**Crystals of space group Fm-3m: volume per atom, degree of spin polarisation near the Fermi level, net spin moment per atom and density of states near the Fermi level**

What follows are the calculated volume per atom, degree of spin polarisation near the Fermi level, net spin moment per atom and density of states near the Fermi level of 6 crystals of space group Fm-3m. The method was LDA, and the program was VASP.

| crystal | volume per atom (Å³) | degree of spin polarisation (%) | net moment per atom (μB) | DOS within 0.2 eV of the Fermi level (states/eV per atom) |
|---|---|---|---|---|
| BaLaFe2O6 | 11.120 | 54 | 0.614 | 0.4 |
| CoW3 | 14.254 | 24 | 0.268 | 1.1 |
| K2MoCl6 | 23.409 | 99 | 0.222 | 0.5 |
| Ti3Al | 15.646 | 4 | 0.206 | 1.6 |
| La2TiMnO6 | 11.032 | 97 | 0.100 | 0.3 |
| Sr2CuWO6 | 11.933 | 57 | 0.099 | 0.2 |

At the top of the volume per atom scale sits K2MoCl6, with 23.409 Å³. At the bottom sits La2TiMnO6, with 11.032 Å³. Crystals with a larger volume per atom tend to have a higher density of states near the Fermi level as well.

K2MoCl6 and CoW3 go against this tendency. K2MoCl6 has the larger volume per atom, 23.409 Å³ against 14.254 Å³. Yet its density of states near the Fermi level is lower, 0.5 states/eV per atom against 1.1 states/eV per atom. Split the table in two. The 3 crystals that contain oxygen average 11.362 Å³ in volume per atom, and the remaining ones average 17.770 Å³.